Calculations with r2SCAN in the unnamed plane-wave code gave the basal-plane Drude plasma energy and formation energy listed here. The table holds 10 crystals of space group P3m1.

```
crystal    basal-plane Drude plasma energy (eV)  formation energy (eV/atom)
Cu2AuSn                                     8.5                        0.27
TaNbGe                                      4.6                        0.02
AlCu                                        6.8                       -0.03
WMoC                                        6.2                       -0.05
InAu2PdSb                                   6.2                       -0.15
AlCuIr2                                     5.4                       -0.15
Al3CoCu                                     5.1                       -0.39
Ti2AlPt                                     4.3                       -0.48
AlWCO                                       3.7                       -0.78
Ta2V2CN                                     4.1                       -0.78
```

- Compare basal-plane Drude plasma energy and formation energy. In most cases, the crystal with the higher basal-plane Drude plasma energy also has the higher formation energy.
- The tendency does not hold for InAu2PdSb and TaNbGe. The basal-plane Drude plasma energy is 6.2 eV for InAu2PdSb and 4.6 eV for TaNbGe. The formation energy is -0.15 eV/atom for InAu2PdSb and 0.02 eV/atom for TaNbGe, so lower for InAu2PdSb.
- Cu2AuSn has the highest basal-plane Drude plasma energy, at 8.5 eV. AlWCO has the lowest, at 3.7 eV.